## Density and mean nearest-neighbour distance in a set of crystals that contain selenium

Here are 11 crystals that contain selenium. The columns show density and mean nearest-neighbour distance. These are calculated values. The method is rev-vdW-DF2, and the program is Quantum ESPRESSO 7.5. The mean atomic mass is not a calculated result. It follows from the formula.

| crystal | density (g/cm³) | mean nearest-neighbour distance (Å) | mean atomic mass (u) |
|---|---|---|---|
| ZrSeS (P-3m1) | 4.7 | 2.61 | 67.4 |
| GaIn5Se4S2 (Cm) | 5.1 | 2.58 | 85.3 |
| Ge4Se3S (Pm) | 5.1 | 2.53 | 69.9 |
| ZrSe2 (R-3m) | 5.3 | 2.70 | 83.1 |
| GaInSe2 (Cm) | 5.6 | 2.55 | 85.6 |
| Sn3Sb6Te11Se (Cm) | 6.3 | 3.04 | 122.3 |
| Ti2Mo2Te7Se (P3m1) | 6.8 | 2.72 | 105.0 |
| MoTeSe (P3m1) | 7.3 | 2.61 | 100.8 |
| W2Sn2Se7S (P3m1) | 7.3 | 2.63 | 99.2 |
| Hf2W2Te7Se (P3m1) | 8.7 | 2.79 | 141.4 |
| W4Te7Se (P3m1) | 9.5 | 2.71 | 142.3 |

Among these crystals, Sn3Sb6Te11Se has the largest mean nearest-neighbour distance. Ge4Se3S has the smallest one. The mean nearest-neighbour distance tends to follow the mean atomic mass. Crystals whose mean atomic mass is higher mostly have a mean nearest-neighbour distance that is larger. An exception is GaInSe2 compared with ZrSeS. Its mean atomic mass is higher: 85.6 u versus 67.4 u. Its mean nearest-neighbour distance is smaller: 2.55 Å versus 2.61 Å.